This table covers 9 films that contain aluminium. Its columns give the electron affinity and mean nearest-neighbour distance. The numbers come from LDA calculations run in GPAW 26.7.0.

| crystal | crystal structure | film | electron affinity (eV) | mean nearest-neighbour distance (Å) |
|---|---|---|---|---|
| AlIn2Sb3(11-20) | P3m1 | 6.7 Å | 4.853 | 2.7085 |
| Al2InSb3(11-20) | P3m1 | 8.8 Å | 4.276 | 2.6548 |
| AlGaSbAs(11-20) | P3m1 | 8.3 Å | 4.224 | 2.4615 |
| GaAlAs2(010) | Cm | 17.9 Å | 4.120 | 2.4239 |
| AlIn2As2P(010) | Cm | 4.1 Å | 3.902 | 2.3985 |
| Al2GaP3(010) | Imm2 | 5.8 Å | 5.222 | 2.3310 |
| GaAlP2(100) | Pmn2_1 | 3.8 Å | 4.069 | 2.2835 |
| AlP(11-20) | wurtzite | 3.9 Å | 4.018 | 2.2824 |
| AlN(10-10) | wurtzite | 8.0 Å | 3.274 | 1.8135 |

Which crystal has the largest electron affinity? The answer is Al2GaP3(010), with 5.222 eV. The smallest electron affinity is found for AlN(10-10), with 3.274 eV. Now compare the electron affinity with the mean nearest-neighbour distance. Crystals with a larger electron affinity mostly have a larger mean nearest-neighbour distance as well. This is a tendency, not a strict rule. Take Al2GaP3(010) and AlGaSbAs(11-20) as a counterexample. Their electron affinity values are 5.222 eV and 4.224 eV. Their mean nearest-neighbour distance values are 2.3310 Å and 2.4615 Å. So Al2GaP3(010) has the larger electron affinity, but its mean nearest-neighbour distance is smaller.